Formation energy and mean nearest-neighbour distance of crystals that contain tungsten

In this exercise we look at 13 crystals that contain tungsten. For each one, the formation energy and mean nearest-neighbour distance were calculated with r2SCAN, using the unnamed code.

| crystal | structure | formation energy (eV/atom) | mean nearest-neighbour distance (Å) |
|---|---|---|---|
| WSnS4 | Imma | -0.515 | 2.4352 |
| Al5CuWMo | P4/mmm | -0.237 | 2.6606 |
| WSiGe | Pmmn | -0.075 | 2.6145 |
| TaRuWC | P-6m2 | -0.224 | 2.2863 |
| Ta2WCN2 | P-6m2 | -0.745 | 2.1868 |
| Mg2CdWTe6 | Imm2 | -0.171 | 2.6800 |
| KWO3 | cubic perovskite | -2.328 | 2.1243 |
| HfNbW2O8 | P2/m | -2.510 | 1.9905 |
| WAs2 | P6_222 | 0.467 | 2.7035 |
| W3P | I-42m | -0.111 | 2.4623 |
| WO2 | P2_1/c | -1.794 | 2.0242 |
| HfAlW | P-6m2 | 0.142 | 2.7270 |
| TaWC2 | Imm2 | -0.261 | 2.1984 |

If we sort by formation energy, WAs2 comes out on top with 0.467 eV/atom and HfNbW2O8 ends up last with -2.510 eV/atom. There is a clear tendency here: where the mean nearest-neighbour distance is larger, the formation energy is usually higher too. Compare Al5CuWMo and W3P. Al5CuWMo has the larger mean nearest-neighbour distance, 2.6606 Å against 2.4623 Å. But its formation energy, -0.237 eV/atom, is lower than the -0.111 eV/atom of W3P. If we pick out the 3 crystals that contain oxygen, their mean formation energy is -2.211 eV/atom, compared with -0.173 eV/atom for the remaining ones.